### Crystals of three elements compared by minimum direct gaps

We calculated the minimum direct gaps for 9 crystals of three elements with HSE06@PBE in GPAW, and the results are listed below. Before these calculations, the crystal structures had been relaxed with a different method, PBE. You do not need a calculation for the mean atomic mass: it comes straight from the formula.

| crystal | structure | mean atomic mass (u) | minimum direct gap (eV) |
|---|---|---|---|
| PbZrO3 | Amm2 | 69.28 | 3.97 |
| AlAgO2 | R-3m | 41.71 | 4.24 |
| Zr3HfSe8 | P-42m | 90.33 | 1.52 |
| Sr3BiP | P-6m2 | 100.56 | 0.54 |
| KNO3 | R3m | 20.22 | 5.08 |
| YAl7N8 | P3m1 | 24.36 | 3.93 |
| NaMgAs | P6_3/mmc | 40.74 | 1.06 |
| RbAlO2 | Fd-3m | 36.11 | 4.98 |
| Ga2SeS | Pmn2_1 | 62.62 | 2.24 |

Of all the crystals in the table, KNO3 has the largest minimum direct gap, 5.08 eV, and Sr3BiP has the smallest, 0.54 eV. Crystals with a higher mean atomic mass mostly have a smaller minimum direct gap. PbZrO3 and NaMgAs go against this. With 69.28 u, PbZrO3 has the higher mean atomic mass (for NaMgAs it is 40.74 u), but the minimum direct gap of PbZrO3, 3.97 eV, is larger than that of NaMgAs, 1.06 eV. Likewise, AlAgO2 has a higher mean atomic mass than YAl7N8 (41.71 u and 24.36 u), and still its minimum direct gap (4.24 eV) is larger than that of YAl7N8 (3.93 eV). Averaged over the 4 crystals that contain oxygen, the minimum direct gap is 4.57 eV. Over all the others, it is 1.86 eV.